**Results for crystals that contain titanium: transverse speed of sound, density, elastic constant C11 and basal-plane Drude plasma energy**

This page gives calculated transverse speed of sound, density, elastic constant C11 and basal-plane Drude plasma energy for 9 crystals that contain titanium. The calculations were done in VASP at the PBEsol level.

```
crystal           transverse speed of sound (km/s)  density (g/cm³)  C11 (GPa)  basal-plane Drude plasma energy (eV)
HfTiCO (P4/mmm)                              4.006              9.9      476.7                                   6.9
TiW2 (I4/mmm)                                2.102             14.7      358.0                                   7.2
TiTaNbC3 (I4mm)                              4.865              9.3      598.9                                   6.4
TiAl (P-3m1)                                 4.076              3.8      172.5                                   5.0
Ti2AlW (P4/mmm)                              3.145              8.1      254.1                                   4.5
Ti2VCN2 (I4/mmm)                             5.990              5.6      597.1                                   6.7
TiNb2N3 (I4/mmm)                             4.769              7.5      542.4                                   9.5
TiWGe (I4mm)                                 3.055             11.1      309.9                                   3.1
TiCuMo (P4/nmm)                              3.248              8.1      305.2                                   5.0
```

The highest transverse speed of sound in the table belongs to Ti2VCN2 (5.990 km/s), the lowest transverse speed of sound to TiW2 (2.102 km/s). There is a rough trend that the density is lower where the transverse speed of sound is higher.

HfTiCO and Ti2AlW do not follow this. The transverse speed of sound of HfTiCO is higher (4.006 km/s versus 3.145 km/s), but its density of 9.9 g/cm³ is higher than the 8.1 g/cm³ of Ti2AlW. TiTaNbC3 and TiAl also go against the trend: the transverse speed of sound of TiTaNbC3 is higher (4.865 km/s against 4.076 km/s), yet its density is higher (9.3 g/cm³ against 3.8 g/cm³). Compare HfTiCO and TiAl. Their transverse speeds of sound are close, 4.006 km/s and 4.076 km/s, while their densities are clearly apart, 9.9 g/cm³ and 3.8 g/cm³. Averaged over the 3 crystals that contain tungsten, the transverse speed of sound is 2.767 km/s. For the rest it is 4.492 km/s.